The minimum direct gap and effective electron mass of crystals of space group R-3m from calculation

For 8 crystals of space group R-3m, the minimum direct gap and effective electron mass listed in the table are results of calculations carried out with VASP at the SCAN level. Structural relaxation preceded the calculations and was performed with r2SCAN. The mean atomic mass requires no calculation, since it is fixed by the formula of each crystal.

```
crystal	mean atomic mass (u)	minimum direct gap (eV)	electron mass (mₑ)
TiGeO4	30.75	4.5	3.33
ZrGeO4	37.98	5.1	0.72
HfGeO4	52.52	5.0	0.68
NaAuBr2	94.94	1.3	0.27
Sc4AlN5	27.68	1.7	0.29
Sc4GaN5	31.96	1.7	0.34
Sc4InN5	36.47	1.8	0.41
GeSnO4	42.56	2.7	0.32
```

The largest effective electron mass in the set belongs to TiGeO4 (3.33 mₑ), and the smallest to NaAuBr2 (0.27 mₑ). In most of these crystals a larger effective electron mass is matched by a larger minimum direct gap, although this holds as a tendency rather than a rule. One departure from the trend concerns TiGeO4 and ZrGeO4. Although the effective electron mass of TiGeO4 is larger, at 3.33 mₑ compared with 0.72 mₑ, its minimum direct gap is smaller, 4.5 eV against 5.1 eV. Averaged over the 4 crystals that contain germanium, the effective electron mass is 1.26 mₑ, while the other crystals average 0.33 mₑ.